Using GLLB-SC in GPAW, I worked out the band gap and effective electron mass for 11 crystals that contain calcium, and these calculated values make up the table below. The crystal structures had already been relaxed with r2SCAN before these calculations were done.

| crystal | structure | band gap (eV) | electron mass (mₑ) |
|---|---|---|---|
| SrCaHf2O6 | I-42m | 7.315 | 0.87 |
| SrCaTi2O6 | P4/mmm | 3.955 | 0.74 |
| CaHgF4 | P4/nmm | 4.566 | 0.73 |
| CaGe6N8 | Imm2 | 4.885 | 0.72 |
| CaCl2 | rutile | 9.575 | 0.48 |
| Ca2MgS3 | P-3m1 | 4.807 | 0.46 |
| Ca2NF | P-3m1 | 4.056 | 0.45 |
| Ca2PF | P-3m1 | 2.291 | 0.43 |
| Ca2MgTe3 | P-3m1 | 3.261 | 0.38 |
| Ca2AsF | P-3m1 | 1.661 | 0.34 |
| CaCdPF | P4/nmm | 2.496 | 0.30 |

The effective electron mass ranges from 0.30 mₑ for CaCdPF up to 0.87 mₑ for SrCaHf2O6. In most cases a larger band gap goes with a larger effective electron mass. CaCl2 and SrCaTi2O6 are a case where the tendency fails, since CaCl2 has the larger band gap (9.575 eV compared with 3.955 eV) but an effective electron mass that is smaller (0.48 mₑ compared with 0.74 mₑ).